The table below lists the refractive index and band gap of 8 crystals that contain indium, calculated with PBE in VASP. Unlike the other columns, the mean atomic mass is taken from the formula rather than from the calculations.

| crystal | long-wavelength refractive index | band gap (eV) | mean atomic mass (u) |
|---|---|---|---|
| Al5InN6 (R32) | 2.282 | 2.14 | 27.81 |
| InBO3 (R-3c) | 1.921 | 2.63 | 34.73 |
| InF3 (R-3c) | 1.507 | 3.97 | 42.95 |
| Al3InAs2P2 (Pmm2) | 3.103 | 1.19 | 50.94 |
| ScAlIn2N4 (P-42m) | 2.590 | 1.36 | 44.70 |
| CsInI2 (P-3m1) | 1.979 | 2.35 | 125.38 |
| LiInTl2F6 (Fm-3m) | 1.753 | 4.05 | 64.45 |
| Al2GaInN4 (P-42m) | 2.399 | 1.77 | 36.82 |

Refractive index and band gap run roughly against each other: the crystals with a higher refractive index mostly have a smaller band gap. Exceptions exist, such as LiInTl2F6 compared with InF3. The refractive index of LiInTl2F6 (1.753) is higher than that of InF3 (1.507), but its band gap (4.05 eV) is larger than 3.97 eV. The mean refractive index is 2.594 for the 4 crystals that contain aluminium and 1.790 for all others in the table.